# Computed maximum atomic spin moments of crystals that contain gallium

For 11 crystals that contain gallium, maximum atomic spin moments were calculated with r2SCAN in VASP 6.6.1. The table sums up what came out. Before these calculations, the structures were relaxed with a different method, PBE+U. Unlike the other columns, mean atomic mass follows from the chemical formula alone.

```json
[
  {"crystal": "K2GaFeF7 (Imma)", "max. spin moment of an atom (μB)": 3.7, "mean atomic mass (u)": 30.6},
  {"crystal": "CaCr2Ga2O7 (C2/c)", "max. spin moment of an atom (μB)": 2.9, "mean atomic mass (u)": 33.0},
  {"crystal": "Sr2MnGaF9 (P2_1)", "max. spin moment of an atom (μB)": 4.6, "mean atomic mass (u)": 36.2},
  {"crystal": "YGa4Fe3O12 (C2)", "max. spin moment of an atom (μB)": 4.2, "mean atomic mass (u)": 36.4},
  {"crystal": "Zn4GaCoO7 (P6_3/mmc)", "max. spin moment of an atom (μB)": 3.0, "mean atomic mass (u)": 38.6},
  {"crystal": "GaNiAgF6 (P-31c)", "max. spin moment of an atom (μB)": 1.8, "mean atomic mass (u)": 38.9},
  {"crystal": "Sr2MnGa3O8 (P2_1)", "max. spin moment of an atom (μB)": 3.6, "mean atomic mass (u)": 40.5},
  {"crystal": "GaInCo3O6 (Cm)", "max. spin moment of an atom (μB)": 2.6, "mean atomic mass (u)": 41.6},
  {"crystal": "Ba2VGa3O8 (P2_1)", "max. spin moment of an atom (μB)": 1.8, "mean atomic mass (u)": 47.3},
  {"crystal": "Ba4Ga2Ni2O9 (Fmmm)", "max. spin moment of an atom (μB)": 1.3, "mean atomic mass (u)": 55.9},
  {"crystal": "Ba3GaNiO6 (R-3c)", "max. spin moment of an atom (μB)": 1.0, "mean atomic mass (u)": 57.9}
]
```

- In most cases a larger maximum atomic spin moment goes along with a lower mean atomic mass.
- Sr2MnGaF9 goes against this: its maximum atomic spin moment is larger than that of K2GaFeF7 (4.6 μB against 3.7 μB), yet its mean atomic mass is higher (36.2 u against 30.6 u).
- YGa4Fe3O12 and CaCr2Ga2O7 do not follow the trend either. The maximum atomic spin moment of YGa4Fe3O12 is larger (4.2 μB versus 2.9 μB), while its mean atomic mass is higher (36.4 u versus 33.0 u for CaCr2Ga2O7).

As usual with this kind of calculation, it is not clear that every crystal here can be made. Some exist only on paper.